For this part of the report we calculated the Young's modulus, minimum optical phonon frequency and density of 7 crystals of two elements using PET-MAD-S 1.6 in UPET 0.3.1, and the results are collected in the table.

| crystal | Young's modulus (GPa) | min. optical phonon at Γ (cm⁻¹) | density (g/cm³) |
|---|---|---|---|
| Ag2B (rutile) | 32 | 29.1 | 8.165 |
| MoSi2 (I4/mmm) | 414 | 271.8 | 6.337 |
| Si3Pb2 (Cm) | 74 | 42.4 | 5.960 |
| Ge5Sn7 (Cm) | 66 | 35.2 | 5.471 |
| SiGe9 (R3m) | 95 | 43.9 | 5.000 |
| Al3S4 (Fd-3m) | 93 | 140.9 | 2.727 |
| ScF3 (ReO3 type) | 111 | 136.6 | 2.586 |

- The Young's modulus ranges from 32 GPa for Ag2B up to 414 GPa for MoSi2.
- In general, the Young's modulus and the minimum optical phonon frequency go up together, although not in every case.
- One case that goes against this is SiGe9 compared with Al3S4. With a Young's modulus of 95 GPa against 93 GPa, SiGe9 has the higher Young's modulus, but its minimum optical phonon frequency of 43.9 cm⁻¹ is lower than the 140.9 cm⁻¹ of Al3S4.
- On average, the Young's modulus is 194 GPa for the 3 crystals that contain silicon and 76 GPa for the rest.